### Calculated density of states near the Fermi level and formation energy of crystals of space group Pmn2_1

PBEsol calculations in Quantum ESPRESSO give the density of states near the Fermi level and formation energy of the 9 crystals of space group Pmn2_1 listed here. The mean atomic mass needs no calculation beyond the formula.

| crystal | DOS within 0.2 eV of the Fermi level (states/eV per atom) | formation energy (eV/atom) | mean atomic mass (u) |
|---|---|---|---|
| VNiSiGe | 0.49 | -0.234 | 52.59 |
| Al2CoCu | 0.46 | -0.320 | 44.11 |
| MnCoB2 | 0.51 | -0.470 | 33.87 |
| Mo2AsP | 0.53 | -0.479 | 74.45 |
| CoPdSi2 | 0.33 | -0.564 | 55.38 |
| TaWN2 | 0.50 | -0.569 | 98.20 |
| Pt2SiSn | 0.28 | -0.616 | 134.24 |
| HfTiSi2 | 0.27 | -0.871 | 70.63 |
| HfTiN | 0.45 | -1.401 | 80.12 |

- Crystals with a higher mean atomic mass mostly have a lower formation energy.
- One exception is VNiSiGe. Its mean atomic mass is higher than that of MnCoB2, 52.59 u against 33.87 u, but its formation energy is higher, -0.234 eV/atom against -0.470 eV/atom.
- VNiSiGe has the highest formation energy, -0.234 eV/atom, and HfTiN the lowest, -1.401 eV/atom.